Density and formation energy of crystals that contain gold

Calculated density and formation energy are tabulated for 18 crystals that contain gold. Calculations were done with PET-OMat-S in UPET.

```
crystal              density (g/cm³)  formation energy (eV/atom)
InAu3 (Pmmn)                   15.54                      −0.140
Au5PdSn2 (Pmm2)                14.53                      −0.158
AgAu (Fd-3m)                   14.19                      −0.051
NaAu5 (P6/mmm)                 13.23                      −0.227
ZrNbAu2 (Amm2)                 12.77                      −0.252
ZnNiAuPd (F-43m)               12.36                      −0.205
Cu3Au3Sn2 (Amm2)               12.08                      −0.019
InNi2Au (P4/mmm)               12.05                      −0.110
GaCu2Au (Heusler)              11.39                      −0.082
Ni3Cu2AuSn2 (Pm)               10.62                      −0.073
In4NiAg6Au (Cm)                10.04                      −0.035
InAuSn2 (Heusler)               9.16                       0.029
Li2AuBi (F-43m)                 8.81                      −0.427
Sc4Au4Ge3Sn (P-43m)             8.48                      −0.714
Zr5AuSn3 (P6_3/mcm)             8.46                      −0.610
BaFeAuAs2 (I-4m2)               7.74                      −0.418
In12CuAg2Au (Pmm2)              7.54                      −0.008
CsAu2I3 (Cmcm)                  5.79                      −0.622
```

InAu3 has the highest density in the table, at 15.54 g/cm³. CsAu2I3 has the lowest, at 5.79 g/cm³. Knowing the formation energy of a crystal here says little about its density.